Listed below are the maximum atomic spin moment and change in volume per atom of 10 lithium-doped crystals. All values were calculated with PBE using the unnamed plane-wave code.

| crystal | crystal structure | defect | max. spin moment of an atom (μB) | change in volume (%) |
|---|---|---|---|---|
| GdPd2P2 | I4/mmm | Li-doped, cell of 25 atoms | 6.9 | -0.72 |
| Mn3PdTe4 | C2/m | Li-doped, cell of 32 atoms | 3.9 | -0.05 |
| FeNi5O6 | C2/m | Li-doped, cell of 24 atoms | 3.6 | -1.26 |
| Mn2GaTlCo4 | R-3m | Li-doped, cell of 32 atoms | 2.8 | 0.01 |
| NiPd5 | P-3m1 | Li-doped, cell of 24 atoms | 1.0 | -0.78 |
| CoSi | CsCl type | Li-doped, cell of 32 atoms | 0.7 | 0.31 |
| Zn2Al3InO8 | Cm | Li-doped, cell of 28 atoms | 0.2 | -1.06 |
| MgZnCdO3 | P3m1 | Li-doped, cell of 24 atoms | 0.1 | -1.03 |
| MgTiO3 | R-3 | Li-doped, cell of 40 atoms | 0.1 | 0.18 |
| K2CdSiSe4 | I-4 | Li-doped, cell of 32 atoms | 0.1 | -0.90 |

No systematic connection between the maximum atomic spin moment and the change in volume per atom can be made out from the values listed. Crystals that contain palladium, 3 in number, have a mean maximum atomic spin moment of 3.9 μB. For the others the mean is 1.1 μB.